Summary of formation energies for crystals of three elements

The table below lists the formation energies of 11 crystals of three elements, calculated at the PBE level with GPAW 26.7.0. The mean atomic mass is not a calculated result: it follows directly from the chemical formula.

\begin{tabular}{lrrr}
\hline
crystal & structure & mean atomic mass (u) & formation energy (eV/atom) \\
\hline
TaSbC2 & P3m1 & 82 & 0.57 \\
Si4Ge5C3 & Cm & 43 & 0.33 \\
VSi2B & R3m & 29 & 0.13 \\
SiGeSn2 & Imm2 & 85 & 0.11 \\
ZnGeSb2 & I-42d & 95 & -0.02 \\
TaPtRu2 & Heusler & 145 & -0.06 \\
GaInSe2 & P4/mmm & 86 & -0.40 \\
K2NiAs2 & Cmcm & 57 & -0.42 \\
SrSbP & P4/nmm & 80 & -0.69 \\
MgCd2Se3 & P3m1 & 81 & -0.84 \\
HfTiN2 & P-3m1 & 64 & -1.37 \\
\hline
\end{tabular}

No clear trend links formation energy with mean atomic mass across these crystals.